Elastic constant C12 and shear modulus for crystals of space group R-3m

The table below gives calculated elastic constant C12 and shear modulus for 20 crystals of space group R-3m, obtained with PBEsol as implemented in VASP 6.6.1. Please note that the mean atomic mass is fixed by the formula alone and is not one of the calculated quantities.

```
crystal,C12 (GPa),mean atomic mass (u),shear modulus (GPa)
RbICl2,10.6,70.8,4.94
KAuF6,14.4,43.8,7.09
Li3Al2,14.5,15.0,36.16
Na2HCl,16.6,20.6,13.99
Cs2Cd2I3Br3,17.7,111.1,11.66
NaHF2,18.7,15.5,10.70
Sr2AsBr,18.7,82.5,18.68
LuTlSe2,22.6,134.3,27.66
SrMgTe2,27.1,91.8,23.00
LiSbSe2,27.1,71.7,26.54
Sn2TeS,28.6,99.3,30.80
SrSi2,38.0,47.9,43.05
MgPb3S4,41.6,96.8,31.89
Ta2Al3Cu,78.0,84.4,127.99
V2GaC,92.6,45.9,97.13
Cu3AuO2,115.4,69.9,5.21
B6Bi,116.5,39.1,122.34
Ti2CO,145.0,30.9,145.77
CuPt,163.1,129.3,89.77
Re2W3,268.0,184.8,158.42
```

The highest shear modulus in the table belongs to Re2W3 (158.42 GPa), and the lowest to RbICl2 (4.94 GPa). Sorting the table by shear modulus shows that the elastic constant C12 is mostly higher where the shear modulus is higher, though not in every case. One counter-example is Li3Al2, whose shear modulus of 36.16 GPa is higher than the 5.21 GPa of Cu3AuO2. Even so, its elastic constant C12 is lower, at 14.5 GPa compared with 115.4 GPa.